### Calculated minimum direct gaps of crystals that contain oxygen

With GPAW 26.7.0, the minimum direct gaps were computed at the HSE06@PBE level for 18 crystals that contain oxygen, which are collected in the following table. These calculations were performed on structures that had already been relaxed at the PBEsol level. Unlike the other columns, the mean atomic mass is determined by the composition alone and does not come from the calculations.

```
crystal    structure  minimum direct gap (eV)  mean atomic mass (u)
SiCO4           P2_1                     8.47                  17.3
Mg2ZrO4         Imma                     5.91                  29.1
Li5TaO5         C2/m                     5.78                  26.9
LiNO3           R-3c                     5.59                  13.8
SiGeO4          P321                     5.57                  27.5
CsNaSeO4       P-3m1                     5.42                  42.7
NbAlO4       P-42_1m                     4.99                  30.6
LuYO3         I4/mcm                     4.66                  62.4
YNbO4           Cmmm                     4.47                  41.0
ZrSiSn2O8       Cmm2                     3.82                  40.4
Ba4PtO6         R-3c                     3.53                  76.4
SiGeSn2O8         Pm                     3.34                  38.8
Sr2HfPbO6     P4/mmm                     2.79                  65.7
Ba3SeO2       I4/mmm                     2.73                  87.2
NbPb2BiO6       Pmm2                     2.65                  81.2
NaAgO         I4/mmm                     2.60                  49.0
Mg2GeS2O2         Cm                     2.16                  31.1
MgCd4O5           Cm                     1.42                  55.4
```

In general, a higher mean atomic mass goes with a smaller minimum direct gap in this table, although the relation does not hold for every pair. Against this tendency, the minimum direct gap of LuYO3 (4.66 eV) is larger than that of Mg2GeS2O2 (2.16 eV), even though the mean atomic mass of LuYO3 (62.4 u) is higher than that of Mg2GeS2O2 (31.1 u).

An additional exception is observed when Ba4PtO6 is compared with NaAgO. The mean atomic mass of Ba4PtO6 is higher (76.4 u against 49.0 u), whereas its minimum direct gap (3.53 eV) is larger than that of NaAgO (2.60 eV). Among the listed crystals, the minimum direct gap of SiCO4 is largest and that of MgCd4O5 is smallest, with 8.47 eV and 1.42 eV respectively.